## Density, band gap and mean nearest-neighbour distance for a set of crystals of space group R3m

The table lists the density, band gap and mean nearest-neighbour distance of 10 crystals of space group R3m, calculated with BLYP in SIESTA. Mean atomic mass comes from the formula, not from the calculations. With BLYP, volumes usually come out slightly above measured ones, densities slightly below. Not all of these crystals need be makeable: such calculations do not show this, and some exist only on paper.

```
crystal     density (g/cm³)  mean atomic mass (u)  band gap (eV)  mean nearest-neighbour distance (Å)
SrTiNi2Sb2              6.1                  82.7            0.0                               2.5890
Zr4SeS7                 3.6                  55.7            0.4                               2.6154
ScTaPd2Sn2              8.5                 112.7            0.5                               2.7316
ScTaPd2Ge2              8.3                  97.3            0.6                               2.6338
Hf4SeS7                 5.6                  84.8            0.6                               2.5930
ZnPbSeS                 5.6                  95.9            1.3                               2.5488
Al4AsP3                 2.5                  34.5            1.7                               2.4334
K2TaNbO6                5.5                  44.8            2.2                               2.1096
KNbO3                   4.3                  36.0            2.3                               2.0929
PbTiO3                  7.4                  60.6            2.7                               2.0130
```

The mean nearest-neighbour distance is largest for ScTaPd2Sn2, at 2.7316 Å, and smallest for PbTiO3, at 2.0130 Å. In most pairs of crystals, the one with the larger mean nearest-neighbour distance has the smaller band gap. The trend fails for ScTaPd2Ge2 against SrTiNi2Sb2. With the larger mean nearest-neighbour distance (2.6338 Å against 2.5890 Å), ScTaPd2Ge2 has the larger band gap (0.6 eV against 0.0 eV).